For 9 crystals of the CsCl type we compute the maximum atomic spin moment and Fermi velocity with PBE, using Elk, and collect the results in the table below.

| crystal | max. spin moment of an atom (μB) | mean Fermi velocity (×10⁵ m/s) |
|---|---|---|
| NiCu | 0.2 | 2.022 |
| FeNi | 2.8 | 2.459 |
| FePd | 3.1 | 2.788 |
| TiCu | 0.6 | 2.827 |
| FePt | 3.0 | 3.093 |
| CoAg | 1.8 | 3.162 |
| TiCo | 0.9 | 3.391 |
| BeCo | 0.4 | 3.495 |
| ZrCo | 1.0 | 3.846 |

The maximum atomic spin moment does not follow the Fermi velocity in any evident way here.